Below are PBEsol values of mean nearest-neighbour distance, minimum direct gap, longitudinal speed of sound and elastic constant C44 for 10 crystals of space group Fm-3m, obtained with GPAW.

| crystal | mean nearest-neighbour distance (Å) | minimum direct gap (eV) | longitudinal speed of sound (km/s) | C44 (GPa) |
|---|---|---|---|---|
| K2NaScF6 | 2.2231 | 6.9 | 5.22 | 19 |
| Cs2NaYCl6 | 2.8445 | 5.0 | 3.37 | 9 |
| Ba2YTaO6 | 2.2140 | 3.4 | 6.13 | 71 |
| Ba2YNbO6 | 2.2078 | 3.0 | 6.50 | 70 |
| Li3As | 2.6484 | 2.4 | 5.55 | 59 |
| K2SnCl6 | 2.6754 | 2.3 | 3.04 | 10 |
| Cs2PtCl6 | 2.6098 | 1.9 | 2.24 | 8 |
| K2NaRhF6 | 2.2006 | 1.9 | 4.60 | 14 |
| BaSrTi2O6 | 2.1345 | 1.8 | 7.75 | 120 |
| Cs2TeI6 | 3.1930 | 1.5 | 2.00 | 8 |

Longitudinal speed of sound and elastic constant C44 tend to increase together across the table. One departure: Cs2NaYCl6 exceeds K2SnCl6 in longitudinal speed of sound (3.37 km/s against 3.04 km/s), while its elastic constant C44 of 9 GPa is lower than the 10 GPa of K2SnCl6. The 3 crystals that contain barium have a mean longitudinal speed of sound of 6.79 km/s, against 3.72 km/s for the rest.